For 17 point defects in crystals that contain arsenic, the table gives the maximum atomic spin moment and maximum gap near the Fermi level as we calculate them with PBE, using CP2K.

<table>
<tr><th>crystal</th><th>crystal structure</th><th>defect</th><th>max. spin moment of an atom (μB)</th><th>max. gap near the Fermi level (eV)</th></tr>
<tr><td>NaScAg2As2</td><td>P-62m</td><td>Zr-doped, cell of 36 atoms</td><td>0.5</td><td>0.203</td></tr>
<tr><td>MnAs2O6</td><td>P-31m</td><td>As vacancy, cell of 26 atoms</td><td>3.2</td><td>0.216</td></tr>
<tr><td>B3SbAs2</td><td>Cm</td><td>S-doped, cell of 36 atoms</td><td>0.9</td><td>0.236</td></tr>
<tr><td>Al5As4P</td><td>R3m</td><td>As interstitial, cell of 31 atoms</td><td>0.6</td><td>0.420</td></tr>
<tr><td>NaMnAs</td><td>P4/nmm</td><td>Mg-doped, cell of 24 atoms</td><td>4.2</td><td>0.451</td></tr>
<tr><td>Al2SbAs</td><td>Cm</td><td>Sb vacancy (site 1 of 2), cell of 31 atoms</td><td>0.5</td><td>0.556</td></tr>
<tr><td>Al5As3P2</td><td>R3m</td><td>Al-on-P antisite (site 2 of 2), cell of 70 atoms</td><td>0.7</td><td>0.583</td></tr>
<tr><td>Al2InAs2P</td><td>Imm2</td><td>Al-on-As antisite (next to 4 Al), cell of 30 atoms</td><td>0.7</td><td>0.639</td></tr>
<tr><td>Al3As2P</td><td>Cm</td><td>P interstitial, cell of 37 atoms</td><td>0.3</td><td>0.647</td></tr>
<tr><td>Al2In3AsP4</td><td>Cm</td><td>Ti-doped, cell of 30 atoms</td><td>1.0</td><td>0.701</td></tr>
<tr><td>VBi2AsO8</td><td>I-4</td><td>V-on-Bi antisite (site 2 of 2), cell of 24 atoms</td><td>2.1</td><td>0.876</td></tr>
<tr><td>Al5GaAs6</td><td>P3m1</td><td>Ga vacancy, cell of 47 atoms</td><td>0.5</td><td>0.914</td></tr>
<tr><td>Al2AsP</td><td>P-4m2</td><td>P vacancy, cell of 31 atoms</td><td>0.2</td><td>0.940</td></tr>
<tr><td>Y4AsClO4</td><td>P2/m</td><td>Y vacancy (site 2 of 2), cell of 29 atoms</td><td>0.4</td><td>0.955</td></tr>
<tr><td>AlGa3AsP3</td><td>R3m</td><td>Ga vacancy (site 3 of 3), cell of 31 atoms</td><td>0.3</td><td>0.956</td></tr>
<tr><td>Ca2AsCl</td><td>P3m1</td><td>Ag-doped, +1.5% biaxial strain in the (0001) plane, cell of 36 atoms</td><td>0.2</td><td>1.576</td></tr>
<tr><td>Li2BiAsO6</td><td>R3</td><td>Bi interstitial, cell of 41 atoms</td><td>0.2</td><td>1.693</td></tr>
</table>

We see maximum atomic spin moment and maximum gap near the Fermi level move in opposite directions in most rows: a crystal with a larger maximum atomic spin moment usually has a smaller maximum gap near the Fermi level. The V-on-Bi antisite in VBi2AsO8 and Zr-doped NaScAg2As2 go against this tendency. The maximum atomic spin moment of the V-on-Bi antisite in VBi2AsO8 is larger (2.1 μB against 0.5 μB), yet its maximum gap near the Fermi level is larger (0.876 eV against 0.203 eV).